**Calculated band gap, density and volume per atom of crystals of space group Pmn2_1**

For this exercise, the band gap, density and volume per atom of 16 crystals of space group Pmn2_1 were calculated with r2SCAN, using VASP, and collected in the table below. We obtained the mean atomic mass from the formula of each crystal, not from the calculations.

```
crystal,band gap (eV),density (g/cm³),volume per atom (Å³),mean atomic mass (u)
GaHO2,4.054,5.405,7.89,25.7
TiSiO4,2.032,4.254,9.10,23.3
HfSnO4,3.053,8.139,12.28,60.2
GaInN2,0.645,6.587,13.40,53.1
NiPtSiGe,0.000,10.287,14.31,88.6
HfTi3Si4,0.000,5.880,15.34,54.3
ZrTiPt2Si2,0.000,10.388,15.60,97.6
GaNiIrBi,0.000,12.281,17.90,132.4
AlCuS2,0.582,3.472,18.49,38.7
Ag2SiSn,0.000,7.523,20.01,90.6
InPd2Bi,0.000,11.091,20.09,134.2
NbNCl,0.000,3.880,20.31,47.5
AlCuSe2,0.247,4.728,21.81,62.1
Ga2SbAs,0.317,5.437,25.67,84.0
In3AsP2,0.608,5.004,26.62,80.2
AlCuTe2,0.472,5.206,27.57,86.4
```

In this set, the density ranged from 3.472 g/cm³ for AlCuS2 to 12.281 g/cm³ for GaNiIrBi. The table showed a tendency for the density to be higher in crystals whose mean atomic mass was higher. This did not hold for In3AsP2 and GaInN2. Although the mean atomic mass was higher for In3AsP2 (80.2 u) than for GaInN2 (53.1 u), the density of In3AsP2 (5.004 g/cm³) was lower than that of GaInN2 (6.587 g/cm³). The crystal In3AsP2 was the less dense of the two, although its atoms were heavier than those of GaInN2. The reason was that they took up more room: the volume per atom was 26.62 Å³ against 13.40 Å³. Since density is the mean atomic mass divided by the volume per atom, the extra volume more than offset the extra mass. Along the series AlCuS2 3.472 g/cm³, AlCuSe2 4.728 g/cm³, AlCuTe2 5.206 g/cm³, where one element moved down its group, the density grew steadily.